The table covers 7 point defects in crystals that contain zirconium. Its columns give the outward shift of the neighbours, density of states near the Fermi level and maximum shift of a host atom, computed with r2SCAN+D3(BJ)-ATM in the unnamed code.

```
crystal      crystal structure                                             defect  mean outward shift of neighbours (Å)  DOS within 0.4 eV of the Fermi level (states/eV per atom)  max. shift of a host atom (Å)
Zr3CN                      R-3                  C-on-N antisite, cell of 30 atoms                                  0.02                                                       0.58                          0.028
ZrTi4N5                   R-3m          N vacancy (site 2 of 3), cell of 39 atoms                                  0.06                                                       0.40                          0.064
Zr3Ti3SiGe2              P-62m                       Ge vacancy, cell of 26 atoms                                  0.01                                                       0.66                          0.036
ZrAl3                   I4/mmm                Al-on-Zr antisite, cell of 40 atoms                                 −0.03                                                       0.30                          0.077
Zr3InN2               P6_3/mmc                Zr-on-In antisite, cell of 36 atoms                                  0.00                                                       0.44                          0.029
Zr2HfTiSi4                  Pm                       Hf vacancy, cell of 31 atoms                                 −0.08                                                       0.40                          0.125
Zr3TiTe7Se                P3m1  Ti-on-Te antisite (site 6 of 7), cell of 36 atoms                                 −0.08                                                       0.58                          0.182
```

Compare the maximum shift of a host atom with the outward shift of the neighbours. In most cases the crystal whose maximum shift of a host atom is larger has the smaller outward shift of the neighbours. The N vacancy in ZrTi4N5 is an exception. Its maximum shift of a host atom is larger than that of the Zr-on-In antisite in Zr3InN2 (0.064 Å against 0.029 Å). Yet its outward shift of the neighbours is larger: 0.06 Å against 0.00 Å.